## Densities of states near the Fermi level of crystals of two elements

Table 1 lists the densities of states near the Fermi level of 10 crystals of two elements, calculated at the r2SCAN+D3(BJ) level with GPAW 26.7.0. The crystal structures used here had previously been relaxed with r2SCAN. The mean atomic mass is not a calculated quantity but follows directly from the chemical formula.

| crystal | structure | mean atomic mass (u) | DOS within 0.2 eV of the Fermi level (states/eV per atom) |
|---|---|---|---|
| SiC | rock salt | 20.05 | 0.10 |
| SiC | WC type | 20.05 | 0.26 |
| SiC | NiAs type | 20.05 | 0.08 |
| Al2Cu | I4/mcm | 39.17 | 0.32 |
| Al2Cu | I4/mmm | 39.17 | 0.33 |
| BaAl4 | I4/mmm | 49.05 | 0.24 |
| AlAs | NiAs type | 50.95 | 0.15 |
| BaSi2 | CdI2 type | 64.50 | 0.29 |
| AlSb | I-4m2 | 74.37 | 0.36 |
| In2S | Pn-3m | 87.23 | 0.92 |

At 0.92 states/eV per atom, the density of states near the Fermi level of In2S is the highest in the table. That of SiC (NiAs type), 0.08 states/eV per atom, is the lowest. There is a clear tendency for the density of states near the Fermi level to be higher in crystals whose mean atomic mass is higher. Exceptions do occur. AlAs has a higher mean atomic mass than Al2Cu (I4/mcm) (50.95 u against 39.17 u), yet its density of states near the Fermi level is lower (0.15 states/eV per atom against 0.32 states/eV per atom). Nor does the tendency hold for BaSi2 and Al2Cu (I4/mmm). Here the mean atomic mass of BaSi2, 64.50 u, is higher than the 39.17 u of Al2Cu (I4/mmm), but the corresponding density of states near the Fermi level values are 0.29 states/eV per atom and 0.33 states/eV per atom, so the density of states near the Fermi level of BaSi2 is lower. The 3 crystals that contain carbon have a mean density of states near the Fermi level of 0.15 states/eV per atom, compared with 0.37 states/eV per atom for the rest.